Calculations with r2SCAN in the unnamed code supplied the distance to the site's neighbours, maximum gap near the Fermi level, substitution energy and change in volume per atom of the 12 tin-doped crystals shown in the table.

| crystal | crystal structure | defect | mean distance to neighbours (Å) | max. gap near the Fermi level (eV) | substitution energy (eV) | change in volume (%) |
|---|---|---|---|---|---|---|
| Cu3PSe4 | Pmn2_1 | Sn-doped, cell of 32 atoms | 2.545 | 0.210 | -0.838 | 2.5 |
| YScInN3 | Imm2 | Sn-doped, cell of 54 atoms | 2.295 | 1.637 | 1.263 | -0.1 |
| Ag3SbS3 | R3c | Sn-doped, cell of 42 atoms | 2.545 | 1.040 | 0.163 | -0.9 |
| ScAlGa2O6 | R3 | Sn-doped, cell of 40 atoms | 2.132 | 3.865 | 6.655 | 4.4 |
| MgCdSi2As4 | I-4 | Sn-doped, cell of 40 atoms | 2.668 | 1.015 | 1.916 | 1.4 |
| Al4SbAsP2 | Pm | Sn-doped, cell of 32 atoms | 2.603 | 0.554 | 2.427 | 1.5 |
| ZnSiN2 | Pna2_1 | Sn-doped, cell of 32 atoms | 2.014 | 3.304 | 4.220 | 3.6 |
| Pb2SeS | P4/mmm | Sn-doped, cell of 32 atoms | 3.018 | 0.259 | 0.497 | 0.2 |
| GaIn3SbP3 | R3m | Sn-doped, cell of 32 atoms | 2.664 | 0.237 | 1.240 | 2.0 |
| Y3InN4 | I4/mmm | Sn-doped, cell of 32 atoms | 2.414 | 0.621 | 0.948 | 0.5 |
| PtN2 | Pa-3 | Sn-doped, cell of 24 atoms | 2.157 | 1.366 | 0.441 | 2.3 |
| InAg2BiS4 | Pmn2_1 | Sn-doped, cell of 32 atoms | 2.525 | 0.705 | 1.346 | 0.6 |

On the whole, the distance to the site's neighbours falls as the maximum gap near the Fermi level rises, though the trend admits exceptions. Sn-doped MgCdSi2As4 has a larger maximum gap near the Fermi level than Sn-doped Cu3PSe4 (1.015 eV against 0.210 eV), yet its distance to the site's neighbours is larger, at 2.668 Å against 2.545 Å. Of all entries, the largest distance to the site's neighbours belongs to Sn-doped Pb2SeS (3.018 Å) and the smallest distance to the site's neighbours to Sn-doped ZnSiN2 (2.014 Å). The 4 crystals that contain nitrogen have a mean distance to the site's neighbours of 2.220 Å. For the others, the mean is 2.587 Å.

The energies listed apply to neutral defects, taking the pure elements as the source and sink of exchanged atoms.